We look at 17 films with (110) faces in this table. The columns hold the work function and density of states near the Fermi level. Every value was calculated with CP2K 2026.2 using LDA. Keep in mind where the structures come from. They were relaxed earlier with PBE.

```
crystal        crystal structure    film  work function (eV)  DOS within 0.2 eV of the Fermi level (states/eV per atom)
Al2CoNi(110)              P4/mmm   8.2 Å               4.930                                                      0.584
YAlSi(110)                  Cmcm  11.2 Å               4.226                                                      0.455
MgCd(110)                   Pmma   4.1 Å               3.728                                                      0.474
TiAl(110)                 P4/mmm  10.0 Å               4.129                                                      0.910
AlCoNi(110)         half-Heusler   3.9 Å               4.514                                                      1.316
NiSi2(110)              fluorite   9.6 Å               4.922                                                      0.271
AlNi(110)              CsCl type   4.1 Å               4.864                                                      0.701
ZnCu(110)              CsCl type  10.5 Å               5.010                                                      0.300
ZrTiSi4(110)                F222   8.6 Å               4.195                                                      0.654
AlCu2Mo(110)              P4/mmm   5.9 Å               4.787                                                      0.684
LaAlGe(110)               I4_1md   7.7 Å               3.732                                                      0.514
Al2CoAg(110)              P4/mmm   8.2 Å               4.889                                                      0.498
Zr5CN4(110)               I4/mmm   4.6 Å               2.945                                                      0.494
TiSiGe(110)                 F222   6.4 Å               4.760                                                      0.481
Ni3Sn4(110)                 C2/m   3.9 Å               4.590                                                      0.790
TiVSi4(110)                 F222   8.1 Å               4.383                                                      0.667
Zn2GaNi3(110)             P4/mmm   5.9 Å               4.841                                                      0.565
```

Now compare density of states near the Fermi level and work function. In this table there is no clear relation between them.